Below are the maximum atomic spin moment, density of states near the Fermi level and formation energy of 7 crystals of space group P4/mmm, each calculated with PBE using VASP.

| crystal | max. spin moment of an atom (μB) | DOS within 0.2 eV of the Fermi level (states/eV per atom) | formation energy (eV/atom) |
|---|---|---|---|
| Ca2NbFeO6 | 2.8 | 0.30 | −2.48 |
| KLaV2O6 | 0.9 | 0.31 | −2.66 |
| SrFe2SnO6 | 2.8 | 0.32 | −1.52 |
| Fe2Ni5Cu3 | 2.9 | 1.02 | 0.05 |
| Cr6PdRuN2 | 2.3 | 1.07 | −0.20 |
| MnFeW2 | 1.8 | 1.11 | 0.14 |
| NbCo2Ni | 1.3 | 1.34 | 0.07 |

I find the highest density of states near the Fermi level for NbCo2Ni (1.34 states/eV per atom) and the lowest for Ca2NbFeO6 (0.30 states/eV per atom). I see a tendency for a higher formation energy to go with a higher density of states near the Fermi level. It is not without exceptions. Ca2NbFeO6 and KLaV2O6 do not fit the tendency. With −2.48 eV/atom against −2.66 eV/atom, Ca2NbFeO6 has the higher formation energy, while its density of states near the Fermi level of 0.30 states/eV per atom is lower than the 0.31 states/eV per atom of KLaV2O6. Averaged over the 3 crystals that contain oxygen, the density of states near the Fermi level is 0.31 states/eV per atom, against 1.14 states/eV per atom for the rest.

These calculations do not show whether every one of these crystals can be made, and some exist only on paper.